## Calculated gap between filled and empty levels, maximum atomic spin moment and distance to the site's neighbours of point defects in crystals that contain bromine

All values in the table are calculated. They cover the gap between filled and empty levels, maximum atomic spin moment and distance to the site's neighbours of 6 point defects in crystals that contain bromine and come from PBE runs in the unnamed code.

```
crystal    crystal structure                                                                defect  gap between filled and empty levels (eV)  max. spin moment of an atom (μB)  mean distance to neighbours (Å)
MnBr2                      –                                                         25% Li, sheet                                       0.0                             4.188                           2.7087
Sc2Br3F3                   –                                     Te-doped, sheet, cell of 32 atoms                                       0.7                             0.433                           3.0344
NaLiBrCl                 R3m  Te-doped, −1.5% biaxial strain in the (0001) plane, cell of 28 atoms                                       0.0                             0.403                           2.9783
Pb2BrClF2               P4mm                                             O-doped, cell of 24 atoms                                       0.3                             0.372                           2.9074
AuBr                    Fddd                        6.25% S, +2% biaxial strain in the (110) plane                                       0.3                             0.355                           2.2402
PbBr2                      –                                                       6.25% Sb, sheet                                       0.1                             0.219                           2.9404
```

Knowing the gap between filled and empty levels of a crystal here says little about its maximum atomic spin moment.